### Calculated values for crystals that contain aluminium: estimated Vickers hardness, longitudinal speed of sound and mean nearest-neighbour distance

Each of the 11 crystals that contain aluminium in the table has been treated with PBE in VASP 6.6.1, and the estimated Vickers hardness, longitudinal speed of sound and mean nearest-neighbour distance given there are the results of these calculations.

```
crystal       structure  estimated Vickers hardness (GPa)  longitudinal speed of sound (km/s)  mean nearest-neighbour distance (Å)
AlGaIn2As2P2       Pmm2                              5.28                               4.924                                2.479
Al4As3P            Pmm2                              6.29                               6.186                                2.436
AlIn2As2P         I-4m2                              4.79                               4.676                                2.542
Al6AsPN4             Cm                             11.47                               8.428                                1.994
Al4As3P           P-43m                              6.28                               6.185                                2.434
AlGaIn2Sb4          R3m                              3.42                               3.747                                2.740
Al5GaAs5P          Pmm2                              6.23                               5.818                                2.450
Al5AsP4             I-4                              6.88                               7.339                                2.393
Al2AsN             P3m1                              6.50                               6.516                                2.063
Al3GaSb3As          R3m                              4.60                               4.620                                2.613
Al4Ga2SbAs4P       C222                              5.85                               5.365                                2.469
```

Each crystal occupies the same place in the sequence by longitudinal speed of sound as in the sequence by estimated Vickers hardness. The highest estimated Vickers hardness in the table, 11.47 GPa, belongs to Al6AsPN4, whereas AlGaIn2Sb4 has the lowest, 3.42 GPa. The 3 crystals that contain indium have a mean estimated Vickers hardness of 4.50 GPa, compared with 6.76 GPa for the rest.